# Poisson's ratio, shear modulus and lattice parameter a of crystals with the cubic perovskite structure

This table covers 12 crystals with the cubic perovskite structure. It shows Poisson's ratio, shear modulus and lattice parameter a. Each value is a PET-OMAD-S result from UPET 0.3.1.

| crystal | Poisson's ratio | shear modulus (GPa) | a (Å) |
|---|---|---|---|
| RbMgF3 | 0.244 | 44.4 | 4.061 |
| RbGeI3 | 0.246 | 12.1 | 5.811 |
| SrZrO3 | 0.262 | 89.0 | 4.128 |
| RbZnF3 | 0.290 | 37.9 | 4.108 |
| ZrSnO3 | 0.307 | 72.4 | 4.125 |
| RbCdCl3 | 0.312 | 15.2 | 5.174 |
| BaWO3 | 0.325 | 80.2 | 4.029 |
| NaZnF3 | 0.330 | 31.2 | 3.993 |
| LaGaSe3 | 0.331 | 25.8 | 4.960 |
| KPbCl3 | 0.343 | 8.7 | 5.598 |
| RbHgBr3 | 0.351 | 9.1 | 5.510 |
| TlPbBr3 | 0.385 | 5.7 | 5.810 |

The highest shear modulus belongs to SrZrO3 (89.0 GPa). The lowest shear modulus belongs to TlPbBr3 (5.7 GPa). Lattice parameter a and shear modulus tend to move in opposite directions. Where the lattice parameter a is larger, the shear modulus is mostly lower. Take SrZrO3 and NaZnF3. SrZrO3 has the larger lattice parameter a, 4.128 Å against 3.993 Å. But its shear modulus is higher, 89.0 GPa against 31.2 GPa. Compare RbMgF3 with SrZrO3. Their lattice parameter a values, 4.061 Å and 4.128 Å, nearly match. Their shear modulus values, 44.4 GPa and 89.0 GPa, clearly do not. Split the table in two. The 3 crystals that contain oxygen average 80.5 GPa in shear modulus, the others 21.1 GPa.